Maximum zone-centre phonon frequency without LO shift, volume per atom, minimum optical phonon frequency and formation energy of crystals that contain germanium, calculated values

We report the maximum zone-centre phonon frequency without LO shift, volume per atom, minimum optical phonon frequency and formation energy of 6 crystals that contain germanium. Each value was calculated with MACE-MPA-0, as implemented in MACE 0.3.16.

\begin{tabular}{lrrrr}
\hline
crystal & max. phonon at Γ, no LO shift (cm⁻¹) & volume per atom (Å³) & min. optical phonon at Γ (cm⁻¹) & formation energy (eV/atom) \\
\hline
PtSiGe (I-4m2) & 225.4 & 17.180 & 86.2 & -0.054 \\
Si3Ge4Pb (P-4m2) & 305.5 & 23.873 & 47.7 & 0.124 \\
Ir4Si3Ge (R3) & 320.4 & 13.555 & 94.6 & -0.479 \\
TiTaSiGe (Pmmm) & 354.0 & 15.953 & -36.2 & -0.325 \\
Sc2Al4FeGe2 (I4/mmm) & 363.9 & 17.156 & 91.5 & -0.543 \\
ZrSi2GeO8 (P-1) & 834.9 & 9.577 & 79.4 & -2.606 \\
\hline
\end{tabular}

The formation energy spans from -2.606 eV/atom for ZrSi2GeO8 to 0.124 eV/atom for Si3Ge4Pb. Crystals with a higher maximum zone-centre phonon frequency without LO shift tend to have a lower formation energy. The trend does not hold for Si3Ge4Pb and PtSiGe. Although the maximum zone-centre phonon frequency without LO shift of Si3Ge4Pb is higher (305.5 cm⁻¹ compared with 225.4 cm⁻¹), its formation energy is higher, at 0.124 eV/atom against -0.054 eV/atom. Any negative frequency in the phonon table corresponds to an imaginary mode. Such a mode means that the structure is not stable as given.